Calculated mean nearest-neighbour distance and surface energy for films that contain lutetium

Below you'll find the mean nearest-neighbour distance and surface energy of 9 films that contain lutetium. Everything was calculated in UPET 0.3.1 at the PET-OMAD-S level.

\begin{tabular}{lrrrr}
\hline
crystal & crystal structure & film & mean nearest-neighbour distance (Å) & surface energy (J/m²) \\
\hline
LuS(001) & rock salt & 10.6 Å & 2.620 & 0.287 \\
LuF3(10-10) & P-3m1 & 10.1 Å & 2.199 & 0.337 \\
LuBi(001) & rock salt & 9.3 Å & 3.040 & 0.352 \\
CsLuS2(11-20) & R-3m & 7.9 Å & 2.776 & 0.417 \\
LuNbO4(110) & I4\_1/amd & 5.0 Å & 1.897 & 0.455 \\
LuCuIN(11-20) & P3m1 & 3.7 Å & 2.024 & 0.557 \\
LuCuS2(11-20) & P3m1 & 3.8 Å & 2.293 & 0.567 \\
LuScBiSb(11-20) & R3m & 4.3 Å & 2.850 & 0.784 \\
LuOs2Si2(100) & I4/mmm & 6.2 Å & 2.485 & 2.479 \\
\hline
\end{tabular}

LuBi(001) has the largest mean nearest-neighbour distance here, 3.040 Å. At the other end is LuNbO4(110), with 1.897 Å. Between mean nearest-neighbour distance and surface energy there's no clear relation in this table.